Calculations with r2SCAN in VASP give the elastic constant C44 and mean nearest-neighbour distance of 7 crystals that contain niobium. The table collects the results.

| crystal | C44 (GPa) | mean nearest-neighbour distance (Å) |
|---|---|---|
| ScNbB4 (P6/mmm) | 246.2 | 2.0185 |
| NbWC2 (P4/mmm) | 167.2 | 2.2107 |
| NbMoN2 (P-6m2) | 164.3 | 2.1844 |
| NbW (Fd-3m) | 55.4 | 2.7928 |
| NbCu3S4 (I-42m) | 24.9 | 2.2922 |
| NbCu3Se4 (I-42m) | 17.9 | 2.4130 |
| NbCu3Te4 (I-42m) | 14.1 | 2.5878 |

The elastic constant C44 reaches its maximum for ScNbB4 and its minimum for NbCu3Te4. The two values are 246.2 GPa and 14.1 GPa. An inverse trend is visible. Crystals with a larger mean nearest-neighbour distance mostly show a lower elastic constant C44. Compare NbW and NbCu3Se4. The mean nearest-neighbour distance of NbW is larger, at 2.7928 Å against 2.4130 Å. Yet its elastic constant C44 is higher: 55.4 GPa against 17.9 GPa. In the series NbCu3S4 24.9 GPa, NbCu3Se4 17.9 GPa, NbCu3Te4 14.1 GPa, one element is replaced by the next one down its group. With each step, the elastic constant C44 decreases.